Computed volume per atom and Fermi velocity for crystals that contain bismuth

For 10 crystals that contain bismuth, the volume per atom and Fermi velocity were calculated with PBEsol using GPAW and are given below.

| crystal | structure | volume per atom (Å³) | mean Fermi velocity (×10⁵ m/s) |
|---|---|---|---|
| Ni2AuBi | Heusler | 15.46 | 5.291 |
| BiS3 | R3m | 24.39 | 3.993 |
| BiSe3 | R3m | 24.63 | 6.262 |
| ZnPbBi2 | P4/mmm | 26.77 | 10.027 |
| InBi | CsCl type | 27.80 | 11.751 |
| InTlBi2 | P4/mmm | 29.14 | 9.012 |
| BiSb | rock salt | 31.08 | 7.343 |
| BiSb | NiAs type | 31.50 | 7.404 |
| SiPbBi2 | R3m | 33.81 | 5.826 |
| BiSb | wurtzite | 40.05 | 3.515 |

The highest Fermi velocity belongs to InBi (11.751 ×10⁵ m/s). The lowest belongs to BiSb (wurtzite) (3.515 ×10⁵ m/s). A plot of the volume per atom against the Fermi velocity would show no clear trend for this set.